# Values of band gaps for crystals of space group Immm

The table lists the band gaps of 8 crystals of space group Immm, calculated with HSE06 in the unnamed plane-wave code. The crystal structures had been relaxed beforehand with r2SCAN. No calculation is needed for the mean atomic mass, which follows from the formula.

| crystal | mean atomic mass (u) | band gap (eV) |
|---|---|---|
| CaMg3C8 | 17 | 3.4 |
| Ti2SiGeO8 | 27 | 2.8 |
| Y2AlN3 | 41 | 1.6 |
| Ga2Co3Ge2 | 66 | 0.0 |
| Y2Se3 | 83 | 2.1 |
| In2Se3 | 93 | 0.7 |
| Rh2Ru | 102 | 0.0 |
| Rh2Ir | 133 | 0.0 |

A higher mean atomic mass mostly goes with a smaller band gap. An exception is In2Se3: its mean atomic mass is higher than that of Ga2Co3Ge2 (93 u against 66 u), yet its band gap is larger (0.7 eV against 0.0 eV).